## Calculated transverse speed of sound, mean nearest-neighbour distance and Poisson's ratio for crystals that contain gallium

Below are transverse speed of sound, mean nearest-neighbour distance and Poisson's ratio of 11 crystals that contain gallium. All values were calculated with PET-OMAD-S in UPET 0.3.1.

| crystal | transverse speed of sound (km/s) | mean nearest-neighbour distance (Å) | Poisson's ratio |
|---|---|---|---|
| Ga3SbP2 (I-4m2) | 2.7 | 2.4192 | 0.269 |
| Ga7Sb3As4 (R3) | 2.5 | 2.4972 | 0.245 |
| AlGaO3 (R3c) | 4.8 | 1.8856 | 0.269 |
| VGaC2 (P3m1) | 3.1 | 1.9331 | 0.366 |
| Al3Ga3As2N4 (Cm) | 4.0 | 2.0153 | 0.258 |
| Sr6GaP5 (P6_3/mcm) | 2.6 | 2.7489 | 0.240 |
| AlGa3In2P6 (Cm) | 3.0 | 2.3874 | 0.280 |
| GaBAs2 (P3m1) | 3.2 | 2.2000 | 0.250 |
| Al2GaN3 (I4/mmm) | 5.9 | 2.0283 | 0.208 |
| Ga5InSbAs5 (P3m1) | 2.4 | 2.4740 | 0.270 |
| GaInN2 (R-3m) | 3.3 | 2.1890 | 0.301 |

On the whole, transverse speed of sound runs against mean nearest-neighbour distance: the larger the mean nearest-neighbour distance, the lower the transverse speed of sound, with exceptions. Sr6GaP5 and Ga5InSbAs5 go against this: Sr6GaP5 has the larger mean nearest-neighbour distance (2.7489 Å against 2.4740 Å) but the higher transverse speed of sound (2.6 km/s against 2.4 km/s). Likewise, Al2GaN3 has a larger mean nearest-neighbour distance than VGaC2 (2.0283 Å vs. 1.9331 Å) but a higher transverse speed of sound (5.9 km/s vs. 3.1 km/s). The largest mean nearest-neighbour distance belongs to Sr6GaP5 (2.7489 Å), the smallest mean nearest-neighbour distance to AlGaO3 (1.8856 Å).